A table of calculated elastic constant C12, maximum zone-centre phonon frequency without LO shift, density and elastic constant C33 for crystals of space group I-4

We calculated the elastic constant C12, maximum zone-centre phonon frequency without LO shift, density and elastic constant C33 of 15 crystals of space group I-4 with PET-OMat-S, using UPET, and collected the results in the table below.

| crystal | C12 (GPa) | max. phonon at Γ, no LO shift (cm⁻¹) | density (g/cm³) | C33 (GPa) |
|---|---|---|---|---|
| HfC5N8 | 164 | 1494 | 4.56 | 421.8 |
| Si5PbN8 | 154 | 983 | 4.99 | 306.8 |
| HfSi5N8 | 250 | 934 | 4.79 | 271.9 |
| HfSiSn2O8 | 394 | 797 | 7.29 | 268.8 |
| ZnSi2GeN4 | 109 | 860 | 4.51 | 196.2 |
| Al5AsP4 | 49 | 423 | 2.59 | 121.4 |
| LiSnBO4 | 45 | 887 | 4.13 | 100.3 |
| AlGa4As5 | 34 | 334 | 4.76 | 97.8 |
| TlFeAg2S4 | 46 | 315 | 5.31 | 59.3 |
| LiNiAsO4 | 73 | 764 | 3.65 | 58.9 |
| LiCdAsO4 | 40 | 762 | 4.07 | 54.3 |
| CdCuAgSiTe4 | 36 | 332 | 5.60 | 54.2 |
| Zn2CdHgTe4 | 31 | 167 | 6.03 | 51.1 |
| LiGe2BiP4 | 51 | 367 | 4.32 | 50.7 |
| SiGeS4 | −1 | 508 | 2.59 | 37.5 |

A higher elastic constant C33 was, as a rule, accompanied by a higher elastic constant C12. The comparison of AlGa4As5 with LiGe2BiP4 ran counter to this: an elastic constant C33 of 97.8 GPa against 50.7 GPa came with an elastic constant C12 of 34 GPa against 51 GPa, so the elastic constant C12 of AlGa4As5 was lower. A further exception was found for LiSnBO4 and LiNiAsO4: LiSnBO4 had the higher elastic constant C33 (100.3 GPa against 58.9 GPa), yet its elastic constant C12 of 45 GPa was lower than the 73 GPa of LiNiAsO4. Among these crystals, the elastic constant C12 was highest for HfSiSn2O8, with 394 GPa, and lowest for SiGeS4, with −1 GPa. Grouping the crystals showed a mean elastic constant C12 of 269 GPa for the 3 that contain hafnium, against 56 GPa for all others.